# Formation energy and lattice parameter a of crystals with the antifluorite structure: Calculated Values

The table lists the formation energy and lattice parameter a of 14 crystals with the antifluorite structure, calculated with r2SCAN in GPAW.

```
crystal  formation energy (eV/atom)  a (Å)
In2Sn                         0.054  7.167
Zn2Sn                         0.157  6.348
Al2Pb                         0.506  6.844
Ca2C                          0.211  6.273
Ag2Se                        -0.082  6.400
In2Au                        -0.325  6.573
V2Co                          0.411  5.527
Mg2Ge                        -0.342  6.374
Hg2C                          1.556  6.024
Ag2Pb                         0.274  6.641
Zn2Ge                         0.081  5.959
Zn2Si                         0.108  5.836
Be2C                         -0.293  4.343
In2Ge                         0.113  6.809
```

The formation energy ranges from -0.342 eV/atom for Mg2Ge to 1.556 eV/atom for Hg2C. The lattice parameter a does not follow the formation energy in any clear way here.